Single layers: minimum direct gap and mean nearest-neighbour distance

The table lists minimum direct gap and mean nearest-neighbour distance for 6 single layers, calculated with PBE in SIESTA 5.4.2.

```json
[
  {"crystal": "Zn2PCl", "minimum direct gap (eV)": 0.5, "mean nearest-neighbour distance (Å)": 2.37},
  {"crystal": "Zn2PBr", "minimum direct gap (eV)": 0.7, "mean nearest-neighbour distance (Å)": 2.40},
  {"crystal": "Mg2SiSe6S", "minimum direct gap (eV)": 0.8, "mean nearest-neighbour distance (Å)": 2.45},
  {"crystal": "Zn2PI", "minimum direct gap (eV)": 1.4, "mean nearest-neighbour distance (Å)": 2.45},
  {"crystal": "Al2TeSe", "minimum direct gap (eV)": 2.0, "mean nearest-neighbour distance (Å)": 2.59},
  {"crystal": "PbBr2", "minimum direct gap (eV)": 3.2, "mean nearest-neighbour distance (Å)": 3.09}
]
```

The largest minimum direct gap in the table belongs to PbBr2 (3.2 eV), the smallest to Zn2PCl (0.5 eV). Crystals with a larger mean nearest-neighbour distance tend to have a larger minimum direct gap as well. Of the crystals listed, 3 contain zinc. Their mean minimum direct gap is 0.9 eV, against 2.0 eV for the others.